The table below lists the maximum shift of a host atom, outward shift of the neighbours and defect formation energy of 10 point defects in crystals that contain molybdenum, as I calculated them with PBEsol in VASP.

```
crystal	crystal structure	defect	max. shift of a host atom (Å)	mean outward shift of neighbours (Å)	defect formation energy (eV)
La2TiMoN4	P-6m2	Ti-on-Mo antisite, cell of 32 atoms	0.042	0.02	-2.1
OsMo3	Pm-3n	Os vacancy, cell of 31 atoms	0.044	-0.04	3.3
AlGaMo6	Pm-3	Ga vacancy, cell of 31 atoms	0.050	-0.05	3.8
Ti2NbAl12Mo	Pmmm	Al-on-Ti antisite, cell of 32 atoms	0.051	0.03	2.9
NbMoC2	P-3m1	Nb-on-Mo antisite, cell of 36 atoms	0.062	0.03	-0.5
Re3MoTe4S4	R3m	Te vacancy (next to 3 Re), cell of 23 atoms	0.078	0.01	2.7
HfCo4Mo	F-43m	Mo-on-Co antisite, cell of 24 atoms	0.120	0.02	0.6
W2MoSi6	Fmmm	Si vacancy (next to 3 Mo, 5 Si and 2 W), cell of 26 atoms	0.125	-0.01	3.0
Zr2Hf2MoC5	R-3m	C vacancy (next to 3 Hf and 3 Mo), cell of 29 atoms	0.268	0.17	-0.4
MoSi4C5	R3m	C-on-Si antisite (site 4 of 4), cell of 40 atoms	0.367	-0.22	3.5
```

- The outward shift of the neighbours and the defect formation energy tend to move in opposite directions, with some exceptions.
- The tendency does not hold for the Al-on-Ti antisite in Ti2NbAl12Mo and the Ti-on-Mo antisite in La2TiMoN4. The outward shift of the neighbours of the Al-on-Ti antisite in Ti2NbAl12Mo is larger (0.03 Å against 0.02 Å), but its defect formation energy (2.9 eV) is higher than that of the Ti-on-Mo antisite in La2TiMoN4 (-2.1 eV).
- Of the crystals listed, the C vacancy in Zr2Hf2MoC5 has the largest outward shift of the neighbours (0.17 Å) and the C-on-Si antisite in MoSi4C5 the smallest outward shift of the neighbours (-0.22 Å).

All defects are treated as neutral. Their energies refer to exchange of atoms with the pure elements.